Computed with PBE0@PBE (GPAW 26.7.0): minimum direct gaps for 10 crystals that contain tellurium. All structures had been relaxed with LDA before these runs. The mean atomic mass is not a computed result, it follows from the formula.

```
crystal            mean atomic mass (u)  minimum direct gap (eV)
Zn5CdHg2Te8 (Pm)                    116                     2.17
ZnCd5Te6 (P3m1)                     116                     2.28
ZnCd2Te2Se (Imm2)                   104                     2.18
Cd6TeSe5 (R3)                       100                     2.20
MgCdTe2 (P3m1)                       98                     2.93
Al2CdTe4 (I-4)                       97                     3.23
ZnTe (wurtzite)                      96                     3.15
Tl2TeCl6 (Fm-3m)                     83                     4.00
BeCdTeSe (Pmm2)                      82                     2.55
Ba2CaTeO6 (I4/m)                     54                     6.20
```

Ba2CaTeO6 has the largest minimum direct gap (6.20 eV), Zn5CdHg2Te8 the smallest (2.17 eV). A higher mean atomic mass usually goes with a smaller minimum direct gap. An exception: Al2CdTe4 has a higher mean atomic mass than BeCdTeSe (97 u, 82 u), and still its minimum direct gap is larger (3.23 eV, 2.55 eV). The 7 crystals that contain cadmium have a mean minimum direct gap of 2.51 eV, the others 4.45 eV.